Calculated values of maximum atomic spin moment and maximum gap near the Fermi level across point defects in crystals that contain oxygen

We compute the maximum atomic spin moment and maximum gap near the Fermi level of 7 point defects in crystals that contain oxygen with BLYP, using SIESTA, and collect the results in the table below. Before computing these values, we optimize the structures with PBE.

```
crystal     crystal structure                                      defect  max. spin moment of an atom (μB)  max. gap near the Fermi level (eV)
LaClO                  P4/nmm                  As-doped, cell of 24 atoms                             0.515                                 2.1
Y2TaNbO8                   C2                  Hf-doped, cell of 24 atoms                             0.678                                 3.2
TaInSi2O8               I-4m2  Si vacancy (site 2 of 2), cell of 35 atoms                             0.769                                 3.1
LiNbGeO5                 Pnma         Li-on-Nb antisite, cell of 32 atoms                             1.298                                 2.4
InCuO2                   R-3m                  Co-doped, cell of 28 atoms                             2.775                                 0.3
SrFe2P4O14                P-1                  Mn-doped, cell of 42 atoms                             4.024                                 0.3
Ba2MnO3                  C2/c                  Cr-doped, cell of 24 atoms                             4.195                                 0.4
```

The maximum gap near the Fermi level and the maximum atomic spin moment run in opposite directions: where the maximum gap near the Fermi level is larger, the maximum atomic spin moment is usually smaller. The trend does not hold for the Si vacancy in TaInSi2O8 and As-doped LaClO. Although the maximum gap near the Fermi level of the Si vacancy in TaInSi2O8 is larger (3.1 eV against 2.1 eV), its maximum atomic spin moment is larger (0.769 μB against 0.515 μB). The maximum atomic spin moment ranges from 0.515 μB for As-doped LaClO to 4.195 μB for Cr-doped Ba2MnO3.